### Computed formation energy, volume per atom and band gap of crystals that contain calcium

The data cover 14 crystals that contain calcium. Their formation energy, volume per atom and band gap were computed in CP2K at the LDA level. No calculation was needed for the mean atomic mass. The formula determines it.

```
crystal    structure  formation energy (eV/atom)  volume per atom (Å³)  band gap (eV)  mean atomic mass (u)
Ca4OF6      P4_2/nmc                      −3.987                 13.86          4.789                 26.39
CaCdC2O6         R-3                      −2.031                 11.46          3.572                 27.25
CaO2          I4/mmm                      −2.188                 11.42          2.724                 24.03
Ca3ZnO4         Imm2                      −2.697                 14.57          2.284                 31.20
Ca3AsF3        Pm-3m                      −2.688                 20.75          1.981                 36.02
Ca5SeS4         C2/m                      −2.319                 22.41          1.975                 40.76
CaPbO3           R-3                      −2.078                 13.77          1.904                 59.05
CaGa2           R-3m                      −0.388                 23.00          0.000                 59.84
Ca2SnSb         Amm2                      −0.789                 27.94          0.000                 80.16
CaGa2         P6/mmm                      −0.556                 20.48          0.000                 59.84
CaHg2P2       I4/mmm                      −0.309                 21.31          0.000                100.64
CaZnAsBr         R3m                      −0.672                 31.67          0.000                 65.07
CaO2        I4_1/amd                      −1.464                 16.02          0.000                 24.03
Ca6GeSnO2     P4/mmm                      −1.759                 20.59          0.000                 46.38
```

In most cases, the crystal with the higher mean atomic mass also has the larger volume per atom. Some pairs break this pattern. Against the trend, the volume per atom of CaGa2 (P6/mmm) is smaller than that of Ca5SeS4, at 20.48 Å³ against 22.41 Å³. This holds although the mean atomic mass of CaGa2 (P6/mmm) is higher, at 59.84 u against 40.76 u. The largest value of the volume per atom is 31.67 Å³, for CaZnAsBr. The smallest is 11.42 Å³, for CaO2 (I4/mmm). The mean atomic mass is almost equal for CaPbO3 (59.05 u) and CaGa2 (R-3m) (59.84 u). The volume per atom is 13.77 Å³ for CaPbO3 and 23.00 Å³ for CaGa2 (R-3m).